Table of density, band gap, mean nearest-neighbour distance and density of states near the Fermi level: crystals of space group Cmcm

Values: density, band gap, mean nearest-neighbour distance and density of states near the Fermi level of 8 crystals of space group Cmcm, obtained from rev-vdW-DF2 calculations run in VASP.

| crystal | density (g/cm³) | band gap (eV) | mean nearest-neighbour distance (Å) | DOS within 0.2 eV of the Fermi level (states/eV per atom) |
|---|---|---|---|---|
| GeH4 | 2.88 | 0.00 | 1.0792 | 0.145 |
| CoGeH3 | 4.98 | 0.00 | 1.4342 | 0.424 |
| CoSnH3 | 5.73 | 0.00 | 1.4747 | 0.442 |
| CoPbH3 | 7.90 | 0.00 | 1.4915 | 0.452 |
| ZrCoH3 | 6.53 | 0.00 | 1.7434 | 0.467 |
| HfSi2 | 7.98 | 0.00 | 2.5672 | 0.245 |
| CdSe | 6.31 | 0.00 | 2.7650 | 0.077 |
| HgSe | 9.24 | 0.00 | 2.8209 | 0.493 |

Crystals with a higher density mostly have a larger mean nearest-neighbour distance as well. Compare CoPbH3 and CdSe: the density is 7.90 g/cm³ against 6.31 g/cm³, so higher for CoPbH3, but the mean nearest-neighbour distance of CoPbH3, 1.4915 Å, is smaller than the 2.7650 Å of CdSe. For CoGeH3 4.98 g/cm³, CoSnH3 5.73 g/cm³, CoPbH3 7.90 g/cm³, where only one element changes down its group, the density climbs at each step.